### Calculated densities of states near the Fermi level for crystals that contain mercury

r2SCAN calculations in VASP supply the densities of states near the Fermi level for the 11 crystals that contain mercury of this table. Structural relaxation preceded these calculations and used PBE. The mean atomic mass is not a calculated result but follows from the formula. Such calculations leave open whether all of these crystals can be made. Several are known only on paper.

| crystal | structure | mean atomic mass (u) | DOS within 0.2 eV of the Fermi level (states/eV per atom) |
|---|---|---|---|
| MgTiHg6 | P-6m2 | 159 | 0.62 |
| Hg3As2 | Pn-3m | 150 | 0.46 |
| Ag3Hg3Sn2 | Pmm2 | 145 | 0.39 |
| Ni4Hg3Sn3 | P2/m | 119 | 0.47 |
| CdHgAsCl | P3m1 | 106 | 0.13 |
| HgRu3C | Pm-3m | 103 | 0.61 |
| HgPSe2 | R-3m | 97 | 0.47 |
| NiCu2Hg | P4/mmm | 97 | 0.31 |
| ScHgC2 | P4/nmm | 67 | 0.39 |
| Mn2Al4NiHg | Pmmm | 60 | 0.39 |
| Rb2CrHgF6 | Fm-3m | 54 | 0.90 |

Rb2CrHgF6 has the highest density of states near the Fermi level in the table (0.90 states/eV per atom). The lowest belongs to CdHgAsCl (0.13 states/eV per atom). Across these crystals, the density of states near the Fermi level gives no clear guide to the mean atomic mass. A near match in density of states near the Fermi level (0.62 states/eV per atom for MgTiHg6, 0.61 states/eV per atom for HgRu3C) comes with a clear gap in mean atomic mass (159 u against 103 u).